The table below lists the band gaps of 9 crystals that contain selenium, calculated with LDA in Quantum ESPRESSO. Before these calculations, all structures were relaxed with r2SCAN. The mean atomic mass in the table is not a calculated result but follows directly from the chemical formula.

| crystal | mean atomic mass (u) | band gap (eV) |
|---|---|---|
| Li3TaSe3S (R3m) | 59 | 2.65 |
| Mg4Se3S (P3m1) | 46 | 2.52 |
| Li2MgSnSe4 (Pc) | 59 | 1.75 |
| La2HSeSF (P3m1) | 68 | 1.73 |
| Mg3Cd3Te5Se (P3m1) | 94 | 0.53 |
| ZrSe (NiAs type) | 85 | 0.00 |
| Zr4SeC2S (P-6m2) | 62 | 0.00 |
| Cd3HgSe2S2 (P3m1) | 95 | 0.00 |
| Fe2Se3 (R-3c) | 70 | 0.00 |

A crystal with a larger band gap usually has a lower mean atomic mass, with some exceptions. The trend does not hold for Mg3Cd3Te5Se and Zr4SeC2S. Although the band gap of Mg3Cd3Te5Se is larger, at 0.53 eV compared with 0.00 eV, its mean atomic mass is higher: 94 u against 62 u. Band gaps calculated with LDA are usually smaller than measured ones. Not all of these crystals are necessarily accessible in practice. The calculations do not address this, and some exist only on paper.